I calculated the effective hole mass, effective electron mass and band gap of 6 crystals that contain sulfur with r2SCAN in GPAW 26.7.0, and the table below lists the results. I used structures relaxed with r2SCAN+D3(BJ) as input for these calculations. Mean atomic masses follow from the formulas and are given here only for comparison.

```
crystal     structure  mean atomic mass (u)  hole mass (mₑ)  electron mass (mₑ)  band gap (eV)
Ag2C2SN2O          Pm                    39             0.8                 0.7           2.25
WSeS            P-3m1                    98             0.8                 0.5           0.97
WSeS           P6_3mc                    98             0.7                 0.5           1.05
SnPbS4           P3m1                    76             1.5                 0.4           0.81
AgBiSCl2         Cmcm                    84             0.9                 0.4           1.33
Ga2In2Se3S         Cm                    80             0.3                 0.1           1.09
```

The effective electron mass and the band gap appear unrelated here. Of all entries, Ag2C2SN2O comes out with the largest effective electron mass (0.7 mₑ), while Ga2In2Se3S has the smallest (0.1 mₑ).